Listed here are 9 crystals that contain titanium with their density of states near the Fermi level and maximum atomic spin moment. The values come from calculations with LDA, run in SIESTA. The crystal structures had been relaxed with PBEsol before these calculations.

```
crystal      structure  DOS within 0.2 eV of the Fermi level (states/eV per atom)  max. spin moment of an atom (μB)
TiCo         CsCl type                                                       1.31                             0.209
TiVFe2          P4/mmm                                                       1.06                             0.320
TiTaAl3Co         Amm2                                                       0.79                             0.000
Ti2Ta2NiRu5       P4mm                                                       0.75                             0.001
TiNbCu3           I4mm                                                       0.67                             0.000
TiTaO4            Cmmm                                                       0.62                             0.000
TiAlO3             R3c                                                       0.51                             0.856
TiIn3O6             R3                                                       0.38                             0.000
HfTi3CrN5         I4mm                                                       0.37                             2.305
```

The density of states near the Fermi level ranges from 0.37 states/eV per atom for HfTi3CrN5 to 1.31 states/eV per atom for TiCo. In this set, the maximum atomic spin moment does not follow the density of states near the Fermi level in any recognizable way. Averaged over the 3 crystals that contain oxygen, the density of states near the Fermi level is 0.50 states/eV per atom, against 0.83 states/eV per atom for the rest.